Computed isotopically pure lattice thermal conductivities at 300 K of crystals of two elements

This table holds isotopically pure lattice thermal conductivities at 300 K of 11 crystals of two elements. None of it is measured. I calculated everything with PET-OMat-S in UPET. The mean atomic mass column comes straight from the formula.

| crystal | structure | lattice thermal conductivity at 300 K, single isotopes (W/(m K)) | mean atomic mass (u) |
|---|---|---|---|
| BeS | wurtzite | 129 | 21 |
| Si4Sn | C2/m | 36 | 46 |
| IrAs2 | P2_1/c | 27 | 114 |
| SrSe | rock salt | 13 | 83 |
| Al2S3 | I4_1md | 7 | 30 |
| GeSn | P-6m2 | 7 | 96 |
| BaS | rock salt | 6 | 85 |
| InBi | wurtzite | 5 | 162 |
| ZrS2 | Fd-3m | 4 | 52 |
| NaCl | rock salt | 4 | 29 |
| In2S3 | I4_1md | 2 | 65 |

Sorting by isotopically pure lattice thermal conductivity at 300 K gives no clear order in the mean atomic mass. BeS has the highest isotopically pure lattice thermal conductivity at 300 K in the table, 129 W/(m K). In2S3 has the lowest, 2 W/(m K).